Below are 8 crystals that contain scandium with their band gaps. We computed them with PBEsol, using FLEUR. Geometries were taken from an earlier relaxation with PBE. The mean atomic mass was not computed. It is taken from each formula.

```
crystal,structure,band gap (eV),mean atomic mass (u)
ScAl,CsCl type,0.0,36.0
ScNi2,cubic Laves,0.0,54.1
Sc4AlCu3,Im-3m,0.0,49.7
Sc2GeSe4,I-4m2,0.5,68.3
ScAlN2,C2/m,0.7,25.0
ScNbO4,Cmmm,2.1,33.6
GdScO3,P3m1,3.1,50.0
Y3ScO6,R3,4.5,40.8
```

The 3 crystals that contain oxygen have a mean band gap of 3.2 eV. For the others, the mean is 0.2 eV. In this set, the mean atomic mass does not follow the band gap in any clear way.